Worked example: elastic constant C33 and volume per atom of crystals of space group P-4m2

The following table collects the elastic constant C33 and volume per atom for 18 crystals of space group P-4m2. Every entry comes from a calculation with LDA in SIESTA 5.4.2.

| crystal | C33 (GPa) | volume per atom (Å³) |
|---|---|---|
| Cd2TeSe | 64.6 | 30.2 |
| Si2GeSn | 117.8 | 23.8 |
| AlBP2 | 241.5 | 15.6 |
| B2AsP | 306.5 | 12.5 |
| Mg2PbP2 | 130.0 | 21.3 |
| Al2SbAs | 95.6 | 25.6 |
| Al2AsP | 119.0 | 21.3 |
| In2BiSb | 58.9 | 35.6 |
| Ga2AsP | 126.2 | 21.2 |
| B2SbAs | 231.0 | 15.6 |
| In2AsP | 91.3 | 26.5 |
| In3CuP2Te2 | 86.3 | 27.0 |
| In2BiAs | 66.0 | 32.3 |
| Ga2SbAs | 95.8 | 25.3 |
| MgHgSe2 | 55.9 | 26.9 |
| AlBAs2 | 191.6 | 17.9 |
| CdCuO2 | 137.5 | 11.3 |
| AlBN2 | 535.8 | 7.9 |

If we sort by elastic constant C33, AlBN2 comes out on top with 535.8 GPa and MgHgSe2 ends up last with 55.9 GPa. Comparing the columns, crystals with a larger volume per atom mostly have a lower elastic constant C33. Compare In2BiAs and MgHgSe2. In2BiAs has the larger volume per atom, 32.3 Å³ against 26.9 Å³. But its elastic constant C33, 66.0 GPa, is higher than the 55.9 GPa of MgHgSe2. AlBP2 and CdCuO2 also go against the tendency. The volume per atom of AlBP2 is larger (15.6 Å³ versus 11.3 Å³), and still the elastic constant C33 of AlBP2, at 241.5 GPa, is higher than that of CdCuO2, at 137.5 GPa. In the sequence B2AsP 306.5 GPa, Al2AsP 119.0 GPa, Ga2AsP 126.2 GPa, In2AsP 91.3 GPa, only one element is replaced by the next one down its group, but the elastic constant C33 changes direction along the way. Splitting the table helps here. The 5 crystals that contain boron average 301.3 GPa in elastic constant C33, while the rest average 95.8 GPa.